The table lists 11 crystals of space group R-3m with their band gaps, calculated with HSE06 in the unnamed code. Geometries: relaxed earlier with PBE. Values of mean atomic mass follow directly from the chemical formula.

\begin{tabular}{lrr}
\hline
crystal & band gap (eV) & mean atomic mass (u) \\
\hline
Sb & 0.0 & 121.8 \\
Y3In2N5 & 2.5 & 56.6 \\
Li4GaBSb2 & 0.0 & 44.0 \\
Ni3Pb2S2 & 0.0 & 93.5 \\
GeC & 1.1 & 42.3 \\
CuAuO2 & 0.0 & 73.1 \\
Li2MgMn3O8 & 3.4 & 23.6 \\
MgZn3O4 & 3.2 & 35.6 \\
Pb2SeS & 0.9 & 131.4 \\
Y3InN4 & 1.9 & 54.7 \\
Y3AlN4 & 1.3 & 43.7 \\
\hline
\end{tabular}

A larger band gap tends to go with a lower mean atomic mass, though not in every case. Against the tendency, the mean atomic mass of Y3In2N5 is higher than that of GeC (56.6 u against 42.3 u), although Y3In2N5 has the larger band gap (2.5 eV against 1.1 eV). The tendency is also not followed by Pb2SeS when compared with Li4GaBSb2. Although a larger band gap is recorded for Pb2SeS (0.9 eV, against 0.0 eV for Li4GaBSb2), its mean atomic mass of 131.4 u is higher than that of Li4GaBSb2, which is 44.0 u. Averaged over the 3 crystals that contain oxygen, the band gap is 2.2 eV. Over the remaining crystals it is 1.0 eV.